This table covers 9 crystals that contain phosphorus. Their density of states near the Fermi level and formation energy were calculated in VASP at the PBE level. Mean atomic masses come from the chemical formulas, not from the calculations.

| crystal | structure | DOS within 0.2 eV of the Fermi level (states/eV per atom) | formation energy (eV/atom) | mean atomic mass (u) |
|---|---|---|---|---|
| ZnSi2GeP4 | I-4 | 0.24 | -0.07 | 39.8 |
| Mg2CuAsP | P3m1 | 0.34 | -0.38 | 43.6 |
| Sc5PN4 | R-3m | 0.17 | -1.75 | 31.2 |
| Pd8PI | P-4 | 0.47 | -0.17 | 100.9 |
| Ni2P | P-62m | 0.64 | -0.49 | 49.5 |
| TaWMoP3 | R3 | 0.50 | -0.66 | 92.3 |
| CaFe2AsP | I4mm | 0.46 | -0.70 | 51.5 |
| Na4PBr2N | P3m1 | 0.19 | -0.84 | 37.1 |
| ZrNiP | P-62m | 0.75 | -1.07 | 60.3 |

On the whole, entries whose mean atomic mass is higher also show a higher density of states near the Fermi level. Despite a mean atomic mass of 100.9 u, higher than the 49.5 u of Ni2P, Pd8PI has a density of states near the Fermi level of 0.47 states/eV per atom, which is lower than the 0.64 states/eV per atom of Ni2P. Of all entries, ZrNiP has the highest density of states near the Fermi level, at 0.75 states/eV per atom, and Sc5PN4 the lowest, at 0.17 states/eV per atom.